Below are 19 films with (11-20) faces. Their surface energy, ionisation energy and electron affinity were computed at the r2SCAN level with VASP 6.6.1.

```
crystal            crystal structure    film  surface energy (J/m²)  ionisation energy (eV)  electron affinity (eV)
LuF3(11-20)                    P-3m1   7.7 Å                    0.6                     8.5                   1.611
AlBN2(11-20)                    P3m1   7.1 Å                    1.2                     5.1                   2.178
MgHfIn2O6(11-20)               P-3m1   5.2 Å                    1.1                     5.7                   3.503
BaAgBi(11-20)               P6_3/mmc   7.4 Å                    0.7                     3.7                   3.639
Al3Ga2Sb5(11-20)                 R3m   4.3 Å                    0.5                     5.2                   3.673
AlAs(11-20)                 wurtzite  10.0 Å                    0.8                     5.7                   3.744
PbS(11-20)                    P6_3mc   6.2 Å                    0.4                     5.2                   3.768
InBiTe2(11-20)                  R-3m   4.5 Å                    0.2                     4.6                   3.835
Al2InSb3(11-20)                 P3m1   8.9 Å                    0.5                     5.0                   3.955
Mg2Hg2SeS3(11-20)                R3m   6.3 Å                    0.4                     6.1                   3.977
ZnHg4Te5(11-20)                  R3m   6.8 Å                    0.2                     5.2                   4.022
Ge2TeSe(11-20)                   R3m   4.1 Å                    0.2                     5.1                   4.030
TiO2(11-20)                   P6_222   9.5 Å                    0.7                     7.6                   4.176
Al2GaN3(11-20)                 P-3m1   7.3 Å                    3.0                     4.7                   4.181
GaAgO2(11-20)                   R-3m   6.0 Å                    1.1                     5.5                   4.306
Ga2In3As5(11-20)                 R3m   6.3 Å                    0.6                     5.2                   4.512
InN(11-20)                  wurtzite   7.1 Å                    1.5                     5.5                   4.760
Si3Ge2C(11-20)                  P3m1   7.3 Å                    0.8                     4.8                   4.813
ZnGeN2(11-20)                    R3m   8.0 Å                    1.4                     5.6                   4.960
```

The highest ionisation energy in the table belongs to LuF3(11-20), at 8.5 eV. The lowest belongs to BaAgBi(11-20), at 3.7 eV. Sorting by the ionisation energy does not put the surface energy in any clear order. The two quantities appear unrelated here. We now average the ionisation energy over two groups. For the 3 crystals that contain oxygen, the mean is 6.3 eV. For all others it is 5.3 eV.